# Computed surface energy and mean nearest-neighbour distance across films with (001) faces

The surface energy and mean nearest-neighbour distance of 10 films with (001) faces were computed in SevenNet at the SevenNet-l3i5 level and are listed here.

\begin{tabular}{lrrrr}
\hline
crystal & crystal structure & film & surface energy (J/m²) & mean nearest-neighbour distance (Å) \\
\hline
GeSnO4(001) & P2\_1/c & 7.5 Å & 1.2 & 1.901 \\
TaNO(001) & P2\_1/c & 7.6 Å & 1.4 & 1.937 \\
VC(001) & rock salt & 12.5 Å & 1.5 & 1.978 \\
CoCu2(001) & I4/mmm & 11.2 Å & 1.3 & 2.470 \\
RuAs(001) & Pnma & 12.7 Å & 1.0 & 2.485 \\
Hf3Co2Ge3(001) & Cmcm & 19.7 Å & 1.4 & 2.493 \\
PtGe(001) & Pnma & 6.2 Å & 0.8 & 2.530 \\
MgCuAs(001) & P4/nmm & 19.0 Å & 0.5 & 2.622 \\
SnSb(001) & rock salt & 6.1 Å & 0.1 & 2.933 \\
TlBr(001) & rock salt & 16.9 Å & 0.1 & 3.276 \\
\hline
\end{tabular}

Crystals with a larger mean nearest-neighbour distance mostly have a lower surface energy. Compare Hf3Co2Ge3(001) with GeSnO4(001): the mean nearest-neighbour distance is 2.493 Å against 1.901 Å, while the surface energy is 1.4 J/m² against 1.2 J/m², so Hf3Co2Ge3(001) has the higher surface energy despite the larger mean nearest-neighbour distance. Hf3Co2Ge3(001) and PtGe(001) have nearly the same mean nearest-neighbour distance, 2.493 Å and 2.530 Å, but clearly different surface energies: 1.4 J/m² and 0.8 J/m².